Crystals of four elements: calculated mean nearest-neighbour distance and density

Using LAMMPS 22 Jul 2025, I obtained the mean nearest-neighbour distance and density of 8 crystals of four elements at the rigid-ion Morse level. These calculated values are listed in the table.

```
crystal                mean nearest-neighbour distance (Å)  density (g/cm³)
BaCaSn2O6 (P4mm)                                     2.180            6.272
SrSc2ZrO6 (R32)                                      2.094            4.745
TiNi4SnO8 (F-43m)                                    1.916            5.721
ZrSiGe2O8 (Cmmm)                                     1.889            5.448
Zr2SiGeO8 (Cmmm)                                     1.877            5.276
MgZnGeO4 (I2_12_12_1)                                1.792            4.402
Ba2TiSi2O8 (P4bm)                                    1.784            4.411
Si2GeSn3O12 (P2)                                     1.708            4.105
```

At 2.180 Å, the mean nearest-neighbour distance of BaCaSn2O6 is the largest in the table. The smallest mean nearest-neighbour distance, 1.708 Å, belongs to Si2GeSn3O12. As a rule, though not without exception, a crystal with a higher density also has a larger mean nearest-neighbour distance here. This does not hold for ZrSiGe2O8 and SrSc2ZrO6. Although ZrSiGe2O8 has the higher density (5.448 g/cm³ against 4.745 g/cm³), its mean nearest-neighbour distance (1.889 Å) is smaller than that of SrSc2ZrO6 (2.094 Å).